This table holds calculated minimum direct gap, ionisation energy and electron affinity for 12 films that contain oxygen. The calculations were done in GPAW at the PBEsol+D3 level. Before these calculations, all structures were relaxed with PBE.

\begin{tabular}{lrrrrr}
\hline
crystal & crystal structure & film & minimum direct gap (eV) & ionisation energy (eV) & electron affinity (eV) \\
\hline
InCuO2(11-20) & R-3m & 10.1 Å & 0.20 & 4.70 & 4.5 \\
ZnSnO3(001) & C2/m & 18.0 Å & 1.18 & 7.60 & 6.5 \\
SnSiO4(010) & Cmmm & 9.8 Å & 1.27 & 7.06 & 5.8 \\
GeSnO4(110) & I4\_1md & 9.4 Å & 1.45 & 7.97 & 6.5 \\
LiO(11-20) & P6\_3/mmc & 7.9 Å & 1.84 & 4.52 & 2.7 \\
GeO2(001) & Pa-3 & 9.5 Å & 1.96 & 7.57 & 5.6 \\
SiGeO4(001) & P2\_1/c & 9.4 Å & 2.46 & 6.96 & 4.5 \\
Li2O(111) & antifluorite & 13.4 Å & 3.02 & 3.94 & 0.9 \\
LiAlO2(001) & P4\_12\_12 & 9.4 Å & 3.77 & 6.32 & 2.6 \\
Al2O3(0001) & R-3c & 6.6 Å & 4.89 & 6.89 & 2.0 \\
SiO2(110) & C222\_1 & 4.4 Å & 5.79 & 8.09 & 2.3 \\
LiBO2(110) & I-42d & 6.0 Å & 5.91 & 6.30 & 0.7 \\
\hline
\end{tabular}

On the whole, a larger electron affinity goes together with a smaller minimum direct gap in this table. One exception is GeSnO4(110). Its electron affinity is larger than that of InCuO2(11-20) (6.5 eV against 4.5 eV), and still its minimum direct gap, at 1.45 eV, is larger than that of InCuO2(11-20), at 0.20 eV. Averaged over the 3 crystals that contain tin, the electron affinity is 6.3 eV. The remaining crystals give a mean of 2.9 eV.